# Calculated density, shear modulus and bulk modulus for crystals of space group Pmn2_1

The table lists the density, shear modulus and bulk modulus of 7 crystals of space group Pmn2_1, calculated with MACE-MPA-0 in MACE 0.3.16.

```
crystal   density (g/cm³)  shear modulus (GPa)  bulk modulus (GPa)
TaIrO4             10.389                 76.0                 213
NiIrSi2             9.482                 86.7                 191
AlPtIrAs           12.663                 49.1                 160
TaVO4               7.067                 65.6                 147
GaNi2As             7.810                 42.9                 111
ZrHfAs4             8.308                 67.7                 109
Al2PCl              1.832                  6.4                  21
```

The highest density is found for AlPtIrAs and the lowest for Al2PCl, with 12.663 g/cm³ and 1.832 g/cm³. Where the density is higher, the bulk modulus is usually higher as well. ZrHfAs4 has a higher density than TaVO4 (8.308 g/cm³ against 7.067 g/cm³). Its bulk modulus, at 109 GPa, is nevertheless lower than the 147 GPa of TaVO4. A mean density of 10.845 g/cm³ holds for the 3 crystals that contain iridium, and one of 6.254 g/cm³ for the others.